Calculated volume per atom and density for crystals that contain thallium

For 10 crystals that contain thallium, volume per atom and density were calculated with PET-OMat-S in UPET and are given in the table.

```
crystal      structure  volume per atom (Å³)  density (g/cm³)
Tl2Cd2I3Cl3      P-4m2                 38.69              4.8
Rb2ScTlCl6      P4/mmm                 34.58              3.0
GaTlTeSe          Fmmm                 30.32              6.6
Tl2BiSbS4         C2/m                 27.04              6.7
In3TlS4          I-42m                 26.57              5.3
InTlSeS         P4/mmm                 25.70              7.0
InTlS2            R-3m                 24.87              6.4
La3V3Tl2C2       P-4m2                 21.63              7.7
VTlO3              R3m                 13.96              7.2
LiTlO2        I4_1/amd                 12.52              8.1
```

The volume per atom ranged from 12.52 Å³ for LiTlO2 to 38.69 Å³ for Tl2Cd2I3Cl3. On the whole, a larger volume per atom went with a lower density in this table.

The comparison of GaTlTeSe with In3TlS4 ran the other way. With 30.32 Å³ against 26.57 Å³, GaTlTeSe had the larger volume per atom, yet its density of 6.6 g/cm³ was higher than the 5.3 g/cm³ of In3TlS4. The higher density of GaTlTeSe compared with In3TlS4, despite its larger volume per atom, came from the mean atomic mass: 120.2 u for GaTlTeSe against 84.6 u for In3TlS4. Density is mean atomic mass over volume per atom, so the heavier atoms outweighed the extra volume.

Whether every crystal listed here can actually be made was not established by these calculations. Some are known only as calculated structures.